**Crystals that contain sulfur, with band gaps**

This table holds calculated band gaps for 9 crystals that contain sulfur. The method is LDA, and the program is Elk. Before these calculations, the structures had been relaxed with PBE+D3(BJ). The mean atomic mass is read off the formula. It is not an output of the calculations.

\begin{tabular}{lrrr}
\hline
crystal & structure & mean atomic mass (u) & band gap (eV) \\
\hline
W2SeS3 & P-3m1 & 90.47 & 0.612 \\
AlAuSeS & P3m1 & 83.75 & 0.000 \\
Ge2TeSeS2 & P3m1 & 69.33 & 0.000 \\
Ga4Se3S & P3m1 & 68.48 & 0.744 \\
ReMoS4 & P-6m2 & 68.40 & 0.000 \\
WMoS4 & P-6m2 & 68.01 & 0.729 \\
Al4Te2SeS & P3m1 & 59.27 & 0.795 \\
TiSnS4 & P-3m1 & 49.14 & 0.168 \\
FeS & P4/nmm & 43.95 & 0.000 \\
\hline
\end{tabular}

Sorting by band gap does not bring the mean atomic mass into any clear order.